Calculated minimum optical phonon frequency, elastic constant C44 and bulk modulus of crystals that contain aluminium

Every value in the table below is a calculated one: UPET was used with PET-OMat-S to obtain the minimum optical phonon frequency, elastic constant C44 and bulk modulus of 13 crystals that contain aluminium.

| crystal | min. optical phonon at Γ (cm⁻¹) | C44 (GPa) | bulk modulus (GPa) |
|---|---|---|---|
| AlInCoCu (P4mm) | 101 | 58.8 | 113 |
| LiAl2Rh (Heusler) | 200 | 95.7 | 118 |
| Al3NiIrRu (P3m1) | 153 | 76.6 | 193 |
| Al4NiPd (P4/mmm) | 101 | 49.4 | 110 |
| Al6Ni2Ru (P-3m1) | 78 | 33.4 | 113 |
| Ti4AlInC2 (P-6m2) | 75 | 87.6 | 130 |
| Al5As4P (R3m) | 53 | 36.3 | 70 |
| AlIn7Sb5P3 (P3m1) | 18 | 16.8 | 43 |
| Eu2AlHg (Heusler) | 62 | 30.0 | 34 |
| TiNb3Al2Cu6 (P-3m1) | 61 | 33.5 | 148 |
| HfAl2 (cubic Laves) | 110 | 77.9 | 119 |
| Al3Cu2Ru (P4/mmm) | 114 | 94.7 | 139 |
| Al4GaP5 (R3m) | 65 | 42.8 | 81 |

The elastic constant C44 is highest for LiAl2Rh (95.7 GPa) and lowest for AlIn7Sb5P3 (16.8 GPa). If you sort the table by elastic constant C44, you will find that a higher elastic constant C44 generally means a higher minimum optical phonon frequency. Not every pair follows this pattern. Compare Ti4AlInC2 and AlInCoCu: Ti4AlInC2 has the higher elastic constant C44, 87.6 GPa to 58.8 GPa, and still its minimum optical phonon frequency, 75 cm⁻¹, is lower than the 101 cm⁻¹ of AlInCoCu. Averaged over the 3 crystals that contain phosphorus, the elastic constant C44 is 32.0 GPa. For the remaining crystals the average is 63.8 GPa. In elastic constant C44, LiAl2Rh and Al3Cu2Ru hardly differ (95.7 GPa and 94.7 GPa). In minimum optical phonon frequency, on the other hand, they are clearly different (200 cm⁻¹ and 114 cm⁻¹).